For 9 crystals that contain ruthenium, the table lists formation energy, density and mean nearest-neighbour distance. These are calculated values, obtained with r2SCAN in VASP 6.6.1. The mean atomic mass follows from the formula alone and needs no calculation of this kind.

```
crystal              formation energy (eV/atom)  mean atomic mass (u)  density (g/cm³)  mean nearest-neighbour distance (Å)
TaRu (R-3m)                               -0.03                   141           14.429                               2.7057
Ru2W3Mo (Amm2)                             0.20                   142           15.431                               2.7040
Ba3CaRu2Se9 (P-3m1)                       -1.11                    91            5.605                               2.6946
RuW3Mo2 (Amm2)                             0.11                   141           15.012                               2.6751
ZrRuSi (P2_1/m)                           -0.94                    73            7.575                               2.5448
Ru4SiPb3 (R3)                              0.31                   132           12.358                               2.5125
Ru4Si3Ge (R3)                             -0.55                    70            8.710                               2.3971
Co2PtRuSi8 (Pmmm)                         -0.40                    53            6.391                               2.3237
CoNiRuSi6 (Imm2)                          -0.38                    43            5.329                               2.3196
```

The table suggests that the mean atomic mass tends to be higher in crystals whose density is higher, at least as a rule. There are exceptions, such as Ru4Si3Ge compared with Ba3CaRu2Se9. The density is higher for Ru4Si3Ge, at 8.710 g/cm³ rather than 5.605 g/cm³, and yet the mean atomic mass is lower, at 70 u rather than 91 u. The heavier atoms in Ba3CaRu2Se9 are outweighed by the room they take up. The volume per atom is 26.96 Å³, against 13.37 Å³ for Ru4Si3Ge, which is why Ba3CaRu2Se9 ends up the less dense. It is worth keeping in mind that some of these crystals exist only on paper, and calculations of this sort don't reveal which can be made.